# Lattice parameter a, transverse speed of sound and electronic permittivity of crystals with the rock-salt structure that contain iodine

We calculated the lattice parameter a, transverse speed of sound and electronic permittivity of 6 crystals with the rock-salt structure that contain iodine with PBEsol, using Quantum ESPRESSO 7.5. The results are collected in the table.

\begin{tabular}{lrrr}
\hline
crystal & a (Å) & transverse speed of sound (km/s) & electronic relative permittivity \\
\hline
CsI & 7.6338 & 1.069 & 2.88 \\
KI & 6.9839 & 1.389 & 2.97 \\
NaI & 6.4091 & 1.567 & 3.48 \\
TlI & 6.8704 & 1.047 & 6.63 \\
LiI & 5.9020 & 1.879 & 4.34 \\
RbI & 7.2919 & 1.206 & 2.87 \\
\hline
\end{tabular}

Of the crystals in the table, TlI had the highest electronic permittivity (6.63) and RbI the lowest electronic permittivity (2.87). In most cases, the crystals with the higher electronic permittivity showed the smaller lattice parameter a. CsI and RbI went against the tendency. The electronic permittivity was higher for CsI (2.88) than for RbI (2.87), while the lattice parameter a of CsI (7.6338 Å) was larger than that of RbI (7.2919 Å). Along LiI 4.34, NaI 3.48, KI 2.97, RbI 2.87, CsI 2.88, with one element stepping down its group, the electronic permittivity changed direction along the way.